## Calculated maximum gap near the Fermi level and change in volume per atom of gallium-doped crystals

The table below lists the maximum gap near the Fermi level and change in volume per atom of 12 gallium-doped crystals. All values were calculated with r2SCAN+D3(BJ) in the unnamed plane-wave code.

| crystal | crystal structure | defect | max. gap near the Fermi level (eV) | change in volume (%) |
|---|---|---|---|---|
| HgO | Pnma | Ga-doped, cell of 32 atoms | 1.115 | -2.632 |
| HfS2 | CdI2 type | Ga-doped, cell of 27 atoms | 0.950 | -2.373 |
| In2Si2O7 | C2/m | Ga-doped, cell of 44 atoms | 3.732 | -1.977 |
| CdSnP2 | I-42d | Ga-doped, cell of 40 atoms | 0.936 | -1.334 |
| InSe | R3m | Ga-doped, cell of 28 atoms | 0.743 | -0.120 |
| Bi2Se3 | R-3m | Ga-doped, cell of 35 atoms | 0.967 | -0.057 |
| NaAlO2 | R-3m | Ga-doped, cell of 64 atoms | 5.882 | 0.587 |
| BeAg2SiS4 | I-4 | Ga-doped, cell of 40 atoms | 2.727 | 0.652 |
| ZnIn2Se4 | I-4 | Ga-doped, +0.75% biaxial strain in the (001) plane, cell of 35 atoms | 1.412 | 0.882 |
| ZnIn2S4 | P6_3mc | Ga-doped, cell of 42 atoms | 0.357 | 1.015 |
| SiS2 | CdI2 type | Ga-doped, cell of 27 atoms | 1.545 | 1.017 |
| Zn4BeTe2Se3 | Imm2 | Ga-doped, cell of 30 atoms | 1.311 | 1.316 |

For these crystals, the change in volume per atom does not follow the maximum gap near the Fermi level in any clear way. At 5.882 eV, the maximum gap near the Fermi level of Ga-doped NaAlO2 is the largest in this set, while Ga-doped ZnIn2S4 has the smallest maximum gap near the Fermi level, 0.357 eV.